**Calculated maximum shift of a host atom and defect formation energy of lithium interstitials in crystals that contain germanium**

For 16 lithium interstitials in crystals that contain germanium, the maximum shift of a host atom and defect formation energy were calculated with PET-OMAD-S, using UPET 0.3.1. The values are collected below.

```json
[
  {"crystal": "ZnGeAs2", "crystal structure": "R3m", "defect": "Li interstitial, cell of 29 atoms", "max. shift of a host atom (Å)": 0.07, "defect formation energy (eV)": -0.94},
  {"crystal": "GeSn", "crystal structure": "zinc blende", "defect": "Li interstitial, cell of 33 atoms", "max. shift of a host atom (Å)": 0.04, "defect formation energy (eV)": -0.62},
  {"crystal": "ZnGeP2", "crystal structure": "P-4m2", "defect": "Li interstitial, cell of 33 atoms", "max. shift of a host atom (Å)": 0.07, "defect formation energy (eV)": -0.56},
  {"crystal": "Si4GeSn5", "crystal structure": "R3m", "defect": "Li interstitial, cell of 31 atoms", "max. shift of a host atom (Å)": 0.06, "defect formation energy (eV)": -0.34},
  {"crystal": "Si5GeSn6", "crystal structure": "Cm", "defect": "Li interstitial, cell of 25 atoms", "max. shift of a host atom (Å)": 0.11, "defect formation energy (eV)": -0.32},
  {"crystal": "SiGe2Sn", "crystal structure": "Pmm2", "defect": "Li interstitial, cell of 33 atoms", "max. shift of a host atom (Å)": 0.06, "defect formation energy (eV)": -0.31},
  {"crystal": "SiGe11", "crystal structure": "Cm", "defect": "Li interstitial, cell of 37 atoms", "max. shift of a host atom (Å)": 0.09, "defect formation energy (eV)": -0.19},
  {"crystal": "Si2Ge3Sn", "crystal structure": "P3m1", "defect": "Li interstitial, cell of 25 atoms", "max. shift of a host atom (Å)": 0.07, "defect formation energy (eV)": -0.19},
  {"crystal": "Si3Ge4Sn", "crystal structure": "Cm", "defect": "Li interstitial, cell of 33 atoms", "max. shift of a host atom (Å)": 0.08, "defect formation energy (eV)": -0.18},
  {"crystal": "Si14GePb", "crystal structure": "P-42m", "defect": "Li interstitial, cell of 33 atoms", "max. shift of a host atom (Å)": 0.09, "defect formation energy (eV)": -0.11},
  {"crystal": "Si3Ge13", "crystal structure": "Cm", "defect": "Li interstitial, cell of 33 atoms", "max. shift of a host atom (Å)": 0.09, "defect formation energy (eV)": -0.10},
  {"crystal": "SiGe", "crystal structure": "Imm2", "defect": "Li interstitial, +1.2% biaxial strain in the (110) plane, cell of 33 atoms", "max. shift of a host atom (Å)": 0.09, "defect formation energy (eV)": -0.05},
  {"crystal": "Si7Ge", "crystal structure": "Amm2", "defect": "Li interstitial, cell of 33 atoms", "max. shift of a host atom (Å)": 0.09, "defect formation energy (eV)": 0.08},
  {"crystal": "Si3Ge2Sn2C3", "crystal structure": "R3m", "defect": "Li interstitial, cell of 31 atoms", "max. shift of a host atom (Å)": 0.14, "defect formation energy (eV)": 0.13},
  {"crystal": "Si5Ge", "crystal structure": "C2/m", "defect": "Li interstitial, cell of 25 atoms", "max. shift of a host atom (Å)": 0.10, "defect formation energy (eV)": 0.14},
  {"crystal": "Si5Ge2C", "crystal structure": "I-4", "defect": "Li interstitial, cell of 33 atoms", "max. shift of a host atom (Å)": 0.14, "defect formation energy (eV)": 0.29}
]
```

On the whole, the defect formation energy rises with the maximum shift of a host atom: where the maximum shift of a host atom is larger, the defect formation energy tends to be higher too. This does not hold for the Li interstitial in Si5GeSn6 against the Li interstitial in Si3Ge4Sn. With 0.11 Å its maximum shift of a host atom is larger than the 0.08 Å of the Li interstitial in Si3Ge4Sn, but its defect formation energy is lower: −0.32 eV compared with −0.18 eV. The Li interstitial in ZnGeAs2 and the Li interstitial in Si4GeSn5 likewise do not follow the pattern. The Li interstitial in ZnGeAs2 has a larger maximum shift of a host atom than the Li interstitial in Si4GeSn5 (0.07 Å and 0.06 Å), while its defect formation energy is lower, at −0.94 eV for the Li interstitial in ZnGeAs2 and −0.34 eV for the Li interstitial in Si4GeSn5. The 13 crystals that contain silicon have a mean defect formation energy of −0.09 eV, the others one of −0.71 eV. The defect formation energy ranges from −0.94 eV for the Li interstitial in ZnGeAs2 up to 0.29 eV for the Li interstitial in Si5Ge2C.